Listed below are 15 crystals that contain lead together with their formation energy and minimum direct gap. These quantities were computed with rVV10, and the calculations were run in the unnamed plane-wave code.

```
crystal	structure	formation energy (eV/atom)	minimum direct gap (eV)
PbO	P4/nmm	-1.239	1.988
ScPbPCl2	P-6m2	-0.853	0.859
Ge2SnPbSe4	Pm	-0.369	0.638
PbAs2Te2O2	R-3m	-0.445	0.536
Sn2Pb6Te3Se5	Pm	-0.474	0.228
PbI2	R-3m	-0.991	1.994
YPbPI2	P-6m2	-0.705	0.774
PbBr2	R-3m	-1.177	2.267
Pb4Te2SeS	Pm	-0.471	0.576
PbSe	rock salt	-0.580	0.362
Pb3TeO6	Cmcm	-1.099	0.875
Pb4TeSeSO	Pm	-0.618	0.929
Sc2PbTe4	R-3m	-0.904	0.958
Pb2SeS	P4/nmm	-0.630	0.360
Pb3I5Br	P3m1	-1.019	1.946
```

The values of the formation energy span the interval between −1.239 eV/atom, found for PbO, and −0.369 eV/atom, found for Ge2SnPbSe4. The table shows a tendency for the minimum direct gap to decrease as the formation energy increases, such that crystals with a higher formation energy mostly have a smaller minimum direct gap. A counterexample is provided by Ge2SnPbSe4 and Pb2SeS. With a formation energy of −0.369 eV/atom, Ge2SnPbSe4 exceeds the −0.630 eV/atom of Pb2SeS in this respect, yet its minimum direct gap is larger: 0.638 eV, as opposed to 0.360 eV for Pb2SeS.